We calculate the density and volume per atom of 19 crystals of space group Amm2 with PET-OMat-S, using UPET 0.3.1, and collect the results in the table below. The formula gives the mean atomic mass, so no calculation enters it.

```
crystal      mean atomic mass (u)  density (g/cm³)  volume per atom (Å³)
KLuHf2Se6                  104.49              6.0                29.123
La2Ga4NiPd                  90.23              7.2                20.884
WMo                        139.90             14.5                15.983
Al2W2BiSb                  125.40             11.5                18.152
GaCu4Ag2Sn                  82.29              9.0                15.261
ZrNbAu2                    144.52             12.8                18.785
Zr3Hf3Al2N2                 89.11              8.6                17.165
GePN3                       29.12              4.0                12.076
ScZr5GaTe2                  91.78              7.0                21.923
MgV2SiO8                    23.52              3.4                11.424
SrScSi2Sn2                  71.03              4.9                23.837
Hf3GeO8                     61.34              9.1                11.162
MgGeO2                      32.23              4.4                12.069
V2AsP                       51.95              6.0                14.360
La2CdSn                    127.23              6.5                32.481
ZnCdSi4O10                  28.13              4.5                10.370
NaLiTaNbSe6                 77.76              3.6                35.730
Ag2PtI3Br                  124.49              6.3                32.838
ZrTiGe2                     71.09              6.6                17.809
```

Crystals with a higher mean atomic mass mostly have a larger volume per atom as well. The tendency does not hold for WMo and NaLiTaNbSe6. With 139.90 u against 77.76 u, WMo has the higher mean atomic mass, yet its volume per atom (15.983 Å³) is smaller than that of NaLiTaNbSe6 (35.730 Å³). The 4 crystals that contain oxygen have a mean volume per atom of 11.256 Å³, the others one of 21.760 Å³.